Calculations with MACE-MPA-0 in MACE 0.3.16 were carried out for 16 crystals with the rock-salt structure. The table gives the resulting lattice parameter a and longitudinal speed of sound.

| crystal | a (Å) | longitudinal speed of sound (km/s) |
|---|---|---|
| SnS | 5.8590 | 4.2 |
| PbS | 6.0190 | 3.4 |
| LiBr | 5.5273 | 3.7 |
| GeS | 5.4565 | 5.2 |
| NbN | 4.4505 | 7.2 |
| EuTe | 6.5259 | 3.3 |
| NdS | 5.7537 | 4.6 |
| CrC | 4.0175 | 8.9 |
| GeSe | 5.6621 | 4.4 |
| PbSe | 6.2293 | 3.0 |
| MgS | 5.2147 | 7.3 |
| TaSi | 5.0733 | 4.9 |
| LaSe | 6.1007 | 4.2 |
| NaBr | 6.0431 | 3.3 |
| AsTe | 5.9140 | 3.7 |
| HfN | 4.5336 | 5.8 |

No crystal in the table exceeds the longitudinal speed of sound of CrC, which is 8.9 km/s, and none falls below that of PbSe, which is 3.0 km/s. Crystals with a larger lattice parameter a tend to have a lower longitudinal speed of sound, although the relation is not strict. The tendency does not hold for SnS and LiBr: with 5.8590 Å the lattice parameter a of SnS is larger than the 5.5273 Å of LiBr, while the longitudinal speed of sound of SnS, 4.2 km/s, is higher than that of LiBr, 3.7 km/s. The comparison of MgS with HfN gives a further counterexample. Here MgS has the larger lattice parameter a (5.2147 Å versus 4.5336 Å), and its longitudinal speed of sound, at 7.3 km/s, is nevertheless higher than the value of 5.8 km/s for HfN. The sequence GeS 5.2 km/s, SnS 4.2 km/s, PbS 3.4 km/s replaces one element by the next heavier member of its group, and the longitudinal speed of sound decreases at every step.